This table covers 14 point defects in crystals that contain indium. Listed are density of states near the Fermi level and change in volume per atom, calculated at the HSE06 level with the unnamed plane-wave code.

```
crystal,crystal structure,defect,DOS within 0.4 eV of the Fermi level (states/eV per atom),change in volume (%)
ScInTe2,R3m,"Bi-doped, cell of 28 atoms",0.110,-0.43
BaIn9Ir2,P6/mmm,"Zn-doped, cell of 24 atoms",0.178,-1.00
Sc3InN2,P6_3/mmc,6.25% P,0.246,2.40
In2Pt,antifluorite,25% Sn,0.269,6.64
InNi3Sn2,P6/mmm,"Pb-doped, cell of 36 atoms",0.281,0.39
InP,rock salt,"Cl-doped, cell of 32 atoms",0.294,1.18
In3Au4Sn3,P3m1,25% Pt,0.295,-2.98
InSb,Cmcm,"Hg-doped, cell of 24 atoms",0.319,1.31
Ca2In8Ag,P4/mmm,"Zn-doped, cell of 44 atoms",0.373,-0.94
InTe,rock salt,"Al-doped, cell of 32 atoms",0.393,-0.78
Sc3InN,Pm-3m,"P-doped, cell of 40 atoms",0.398,3.69
In,I4/mmm,"Pt-doped, cell of 32 atoms",0.405,-1.00
InPt7,Fm-3m,"Cd-doped, cell of 64 atoms",0.915,-0.09
Sc9ZrIn2,P4/mmm,"Y-doped, cell of 24 atoms",0.976,1.30
```

No clear link between density of states near the Fermi level and change in volume per atom appears in these data. Al-doped InTe and P-doped Sc3InN have nearly the same density of states near the Fermi level, 0.393 states/eV per atom and 0.398 states/eV per atom, but clearly different change in volume per atom: -0.78 % against 3.69 %.